The table lists the band gap and surface energy of 8 films with (010) faces that contain phosphorus, as calculated with PBEsol in GPAW 26.7.0.

| crystal | crystal structure | film | band gap (eV) | surface energy (J/m²) |
|---|---|---|---|---|
| Bi4PClO4(010) | C2/m | 7.7 Å | 1.01 | 0.60 |
| Sr3P4(010) | Fdd2 | 4.3 Å | 1.37 | 0.61 |
| Ge2PNO(010) | Cc | 6.2 Å | 1.28 | 0.72 |
| AlInP2(010) | Cm | 10.0 Å | 1.55 | 0.74 |
| Al4As3P(010) | Cm | 6.0 Å | 0.99 | 0.82 |
| MoP4(010) | C2/c | 11.1 Å | 0.00 | 2.20 |
| Nb2AsP(010) | Imm2 | 5.1 Å | 0.00 | 2.80 |
| TaNbAsP(010) | Imm2 | 8.5 Å | 0.00 | 2.84 |

Of all entries, the surface energy is highest for TaNbAsP(010) (2.84 J/m²) and lowest for Bi4PClO4(010) (0.60 J/m²). The band gap is mostly smaller where the surface energy is higher. This tendency is not followed by AlInP2(010) and Bi4PClO4(010). Although AlInP2(010) has the higher surface energy (0.74 J/m² against 0.60 J/m²), its band gap is larger (1.55 eV against 1.01 eV). For the 3 crystals that contain arsenic, the surface energy averages 2.15 J/m², whereas the remaining crystals average 0.97 J/m².